# Table of volume per atom and density, crystals that contain titanium

Calculation setup: PBE, code VASP. The table gives volume per atom and density for 9 crystals that contain titanium. Mean atomic mass is fixed by composition and is listed for reference, not as a result.

| crystal | volume per atom (Å³) | density (g/cm³) | mean atomic mass (u) |
|---|---|---|---|
| TiTl (WC type) | 21.2 | 9.9 | 126 |
| TiTa (rock salt) | 19.3 | 9.8 | 114 |
| TiWN (P-6m2) | 14.1 | 9.7 | 82 |
| TiPdSe4 (I422) | 18.9 | 6.9 | 78 |
| Ti2OsB2 (P4/mmm) | 18.6 | 5.5 | 62 |
| TiAl6Ni5 (P4/mmm) | 12.8 | 5.4 | 42 |
| Ti3S2 (R-3m) | 15.9 | 4.3 | 42 |
| Mg2TiN2 (P6_3/mmc) | 13.8 | 3.0 | 25 |
| KTi2 (fluorite) | 27.1 | 2.7 | 45 |

- Of all entries, TiTl has the highest density, at 9.9 g/cm³. KTi2 has the lowest, at 2.7 g/cm³.
- Crystals with a higher density tend to have a higher mean atomic mass as well, though not without exceptions.
- TiAl6Ni5 and KTi2 do not fit the tendency. The density of TiAl6Ni5 is higher (5.4 g/cm³ against 2.7 g/cm³), while its mean atomic mass is lower (42 u against 45 u).
- Volume per atom: 27.1 Å³ for KTi2, 12.8 Å³ for TiAl6Ni5. With density equal to mean atomic mass over volume per atom, this difference is what makes KTi2 less dense, even though its atoms are heavier.